### Results for crystals that contain lithium: density, band gap and volume per atom

Calculated density, band gap and volume per atom for 7 crystals that contain lithium are tabulated here. Method: PBEsol+D3, program: SIESTA. Unlike the other columns, the mean atomic mass needs no calculation: the formula fixes it.

| crystal | structure | density (g/cm³) | band gap (eV) | volume per atom (Å³) | mean atomic mass (u) |
|---|---|---|---|---|---|
| BaLi2MgAsPO8 | P3 | 4.3 | 4.205 | 11.423 | 29 |
| LiO | P-62m | 2.4 | 1.748 | 7.926 | 11 |
| LiSbS2 | R-3m | 4.1 | 0.836 | 19.602 | 48 |
| LiInSe2 | R-3m | 5.6 | 0.788 | 20.765 | 70 |
| LiCuS | P4_2/mmc | 4.2 | 0.656 | 13.526 | 34 |
| LiBiO3 | R-3c | 7.2 | 0.440 | 12.160 | 53 |
| LiAgS | P4_2/mmc | 4.8 | 0.391 | 17.068 | 49 |

The volume per atom is largest for LiInSe2 and smallest for LiO, at 20.765 Å³ and 7.926 Å³. Where the volume per atom is larger, the mean atomic mass is higher in most cases. Not every pair follows this. For LiSbS2 the volume per atom is 19.602 Å³, for LiBiO3 it is 12.160 Å³, yet the mean atomic mass of LiSbS2, at 48 u, is lower than the 53 u of LiBiO3. Averaged over the 3 crystals that contain oxygen, the volume per atom is 10.503 Å³, against 17.740 Å³ for the remaining ones. Band gaps from PBEsol+D3 are usually smaller than measured ones.